### Crystals of space group P4/mmm that contain nitrogen: elastic constant C12, lattice parameter a and elastic constant C13

For 10 crystals of space group P4/mmm that contain nitrogen I ran SevenNet-l3i5 calculations in SevenNet. The table shows the resulting elastic constant C12, lattice parameter a and elastic constant C13.

\begin{tabular}{lrrr}
\hline
crystal & C12 (GPa) & a (Å) & C13 (GPa) \\
\hline
WMoN2 & 476 & 3.083 & 263.87 \\
TaNbN2 & 367 & 3.137 & 219.58 \\
CrMoN2 & 433 & 2.997 & 175.45 \\
TiRuCN & 285 & 3.077 & 170.75 \\
TiMoN2 & 291 & 3.055 & 158.49 \\
HfMoCN & 270 & 3.215 & 141.91 \\
ZrHfN2 & 219 & 3.235 & 137.15 \\
Hf2CN & 187 & 3.253 & 134.67 \\
ZrHfCN & 191 & 3.275 & 130.85 \\
YScN2 & 90 & 3.357 & 101.27 \\
\hline
\end{tabular}

- Crystals with a higher elastic constant C12 mostly have a smaller lattice parameter a, though not in every case.
- It doesn't hold for every pair. For WMoN2 I get an elastic constant C12 of 476 GPa and a lattice parameter a of 3.083 Å, for TiMoN2 an elastic constant C12 of 291 GPa and a lattice parameter a of 3.055 Å, so WMoN2 has the higher elastic constant C12 but its lattice parameter a is larger.
- Averaged over the 4 crystals that contain molybdenum, the lattice parameter a is 3.087 Å. For the rest it is 3.222 Å.

As a caveat, this kind of calculation can't tell which of these crystals can be made, and a few exist only on paper.